### Films with (10-10) faces that contain sulfur: surface energy, electron affinity, ionisation energy and band gap

For 9 films with (10-10) faces that contain sulfur, surface energy, electron affinity, ionisation energy and band gap were computed with GPAW at the r2SCAN level and are collected below.

| crystal | crystal structure | film | surface energy (J/m²) | electron affinity (eV) | ionisation energy (eV) | band gap (eV) |
|---|---|---|---|---|---|---|
| ZnPbSeS(10-10) | P6_3mc | 6.8 Å | 0.150 | 3.305 | 5.590 | 2.3 |
| CdS(10-10) | wurtzite | 14.3 Å | 0.425 | 4.444 | 6.190 | 1.7 |
| BeS(10-10) | wurtzite | 17.7 Å | 0.631 | 2.645 | 6.633 | 4.0 |
| Mg3Se2S(10-10) | P-3m1 | 13.1 Å | 1.114 | 3.373 | 4.630 | 1.3 |
| Zr2HfS6(10-10) | P-3m1 | 8.1 Å | 0.127 | 5.193 | 6.760 | 1.6 |
| Cd2SeS(10-10) | P6_3mc | 11.0 Å | 0.451 | 4.612 | 5.826 | 1.2 |
| MgS(10-10) | P6_3mc | 10.4 Å | 0.993 | 3.562 | 4.471 | 0.9 |
| HgS(10-10) | wurtzite | 3.6 Å | 0.184 | 4.372 | 5.575 | 1.2 |
| ZnS(10-10) | P6_3mc | 10.9 Å | 0.906 | 3.896 | 5.338 | 1.4 |

The highest ionisation energy in the table belongs to Zr2HfS6(10-10) (6.760 eV), the lowest to MgS(10-10) (4.471 eV). Crystals with a higher ionisation energy tend to have a lower surface energy. Compared with ZnPbSeS(10-10), BeS(10-10) has a higher ionisation energy (6.633 eV versus 5.590 eV) and yet a higher surface energy (0.631 J/m² versus 0.150 J/m²).